### Mean nearest-neighbour distance and surface energy of films that contain nitrogen

The table lists the mean nearest-neighbour distance and surface energy of 9 films that contain nitrogen, calculated with SevenNet-l3i5 in SevenNet.

| crystal | crystal structure | film | mean nearest-neighbour distance (Å) | surface energy (J/m²) |
|---|---|---|---|---|
| AlN(110) | rock salt | 10.0 Å | 1.975 | 3.062 |
| TaNbN2(10-10) | P-3m1 | 10.1 Å | 2.098 | 1.326 |
| Ti2NO(11-20) | R-3m | 9.0 Å | 2.028 | 1.910 |
| NbNO(100) | I4_1md | 7.8 Å | 1.929 | 0.638 |
| Zr4CN(100) | Cmmm | 7.6 Å | 2.237 | 1.267 |
| ZnSiN2(11-20) | P3m1 | 7.7 Å | 1.784 | 1.012 |
| YScInN3(010) | Imm2 | 9.4 Å | 2.278 | 0.795 |
| SiGeN2O(100) | P2_1 | 9.5 Å | 1.690 | 1.666 |
| NbN(10-10) | NiAs type | 7.8 Å | 2.191 | 1.972 |

The surface energy and the mean nearest-neighbour distance vary here without a clear connection.